Below are 12 crystals of space group P-6. Their maximum zone-centre phonon frequency without LO shift and elastic constant C11 come from PET-OMat-S calculations carried out in UPET 0.3.1.

```
crystal	max. phonon at Γ, no LO shift (cm⁻¹)	C11 (GPa)
V3Al3N8	915.5	219.1
Hf3Ge3N8	834.1	189.7
TiTaN2	685.6	441.2
VW2N3	675.9	409.9
Mn6AlBSb	580.8	166.2
Ti6SiSnB	553.6	233.3
CaHgGeSe3	299.1	21.8
Ba2MgTe3	278.3	35.4
CaCuGeSe3	242.6	89.5
Ca3Ag3AsP2	240.7	113.7
Ca3Ag3SbP2	225.3	100.8
Ca3Ag3BiP2	220.6	93.3
```

- Of all entries, V3Al3N8 has the highest maximum zone-centre phonon frequency without LO shift (915.5 cm⁻¹) and Ca3Ag3BiP2 has the lowest (220.6 cm⁻¹).
- Comparing any two crystals, the one with the higher maximum zone-centre phonon frequency without LO shift usually has the higher elastic constant C11 too.
- The tendency does not hold for CaHgGeSe3 and Ca3Ag3SbP2. Although CaHgGeSe3 has the higher maximum zone-centre phonon frequency without LO shift, 299.1 cm⁻¹ compared with 225.3 cm⁻¹, its elastic constant C11 of 21.8 GPa is lower than the 100.8 GPa of Ca3Ag3SbP2.
- The 4 crystals that contain nitrogen have a mean maximum zone-centre phonon frequency without LO shift of 777.8 cm⁻¹, the others one of 330.1 cm⁻¹.
- Along Ca3Ag3AsP2 240.7 cm⁻¹, Ca3Ag3SbP2 225.3 cm⁻¹, Ca3Ag3BiP2 220.6 cm⁻¹, where one element is replaced by the next in its group, the maximum zone-centre phonon frequency without LO shift drops step by step.

Some of the crystals here exist only on paper. Calculations of this type do not decide whether they can be made.